## Calculated mean nearest-neighbour distance, minimum direct gap and minimum optical phonon frequency of crystals that contain silicon

The table below lists the calculated mean nearest-neighbour distance, minimum direct gap and minimum optical phonon frequency of 7 crystals that contain silicon. All values were obtained with LDA in CP2K 2026.2.

| crystal | structure | mean nearest-neighbour distance (Å) | minimum direct gap (eV) | min. optical phonon at Γ (cm⁻¹) |
|---|---|---|---|---|
| Si2SnC3 | I-4m2 | 1.9291 | 1.900 | 199.04 |
| Si5Ge | Imm2 | 2.3375 | 0.984 | 118.79 |
| Si2Ge | C2/m | 2.3428 | 1.030 | 103.57 |
| Si7Sn | P-43m | 2.3731 | 0.223 | 97.35 |
| SiGe | Ama2 | 2.3540 | 0.462 | 72.08 |
| Si5Sn2Pb | P-42m | 2.4512 | 0.177 | 59.07 |
| ZrSiC2 | P3m1 | 1.9630 | 0.640 | 24.81 |

There is a general tendency for the mean nearest-neighbour distance to be smaller in crystals whose minimum direct gap is larger. Not every pair follows the rule. For Si2Ge the minimum direct gap is 1.030 eV and for ZrSiC2 it is 0.640 eV, yet the mean nearest-neighbour distance of Si2Ge (2.3428 Å) is larger than that of ZrSiC2 (1.9630 Å). At the upper end of the mean nearest-neighbour distance column stands Si5Sn2Pb with 2.4512 Å. At the lower end stands Si2SnC3 with 1.9291 Å.